### Band gaps of crystals that contain selenium

This table lists the band gaps of 10 crystals that contain selenium, calculated with SCAN in GPAW 26.7.0. The crystal structures were relaxed beforehand with PBE+D3(BJ). Mean atomic masses are included for reference. They follow from the formula of each crystal.

| crystal | structure | band gap (eV) | mean atomic mass (u) |
|---|---|---|---|
| VSeS | P6_3mc | 0.0 | 54 |
| ZrSe2 | P4_2/nmc | 0.8 | 83 |
| TaSeS | P6_3mc | 0.0 | 97 |
| GaInTeSe | R3m | 0.6 | 98 |
| ZnBeTeSe | Pmm2 | 1.7 | 70 |
| NbSeS | P6_3mc | 0.0 | 68 |
| Ta2Pt2Se3S5 | Pm | 0.0 | 96 |
| Mo4TeSe3S4 | P3m1 | 0.3 | 73 |
| SnSeS | P6_3mc | 0.9 | 77 |
| Nb2W2TeSeS6 | Pm | 0.0 | 79 |

The mean band gap is 0.2 eV for the 7 crystals that contain sulfur and 1.0 eV for the rest of the table. No systematic connection between the band gap and the mean atomic mass is apparent in these data.